### Calculated formation energy, transverse speed of sound and shear modulus of crystals that contain silicon

We calculated the formation energy, transverse speed of sound and shear modulus of 14 crystals that contain silicon with MACE-MPA-0, using MACE 0.3.16, and list them in the following table.

```
crystal        structure  formation energy (eV/atom)  transverse speed of sound (km/s)  shear modulus (GPa)
ScInSiSnO7            P1                       -2.47                             2.976                 41.5
CoNi2Ru2Si10        Imm2                       -0.38                             2.351                 28.7
Si3GeN4O2             P1                       -1.46                             4.989                 79.9
BaSi3GeO9          P-6c2                       -2.81                             4.037                 63.4
Co2NiPdSi3Ge          Pm                       -0.45                             3.178                 71.7
HfTiSiSnO8          Pmmm                       -2.72                             4.045                102.0
PdPtIr2Si2Ge2         Pm                       -0.53                             2.389                 67.9
TaNbSi              Ima2                       -0.59                             3.222                106.9
Ni7PtSi8              Cm                       -0.52                             3.207                 70.7
NiIrSi4           P4/mmm                       -0.44                             2.410                 40.2
Co3PtRuSi10         Imm2                       -0.44                             2.227                 29.5
Ru2SiGe           Pmn2_1                       -0.44                             3.510                107.6
Ta3Si4Ge2           Fmm2                       -0.32                             3.320                107.3
VMnSi4              C2/m                       -0.41                             4.883                119.6
```

The shear modulus is highest for VMnSi4, at 119.6 GPa, and lowest for CoNi2Ru2Si10, at 28.7 GPa. A higher shear modulus mostly goes with a higher transverse speed of sound, though not in every case.

The trend does not hold for Ru2SiGe and Si3GeN4O2, among others: Ru2SiGe has the higher shear modulus of the two (107.6 GPa against 79.9 GPa) but a lower transverse speed of sound (3.510 km/s against 4.989 km/s). The mean shear modulus is 43.3 GPa among the 3 crystals that contain cobalt and 82.5 GPa among the rest.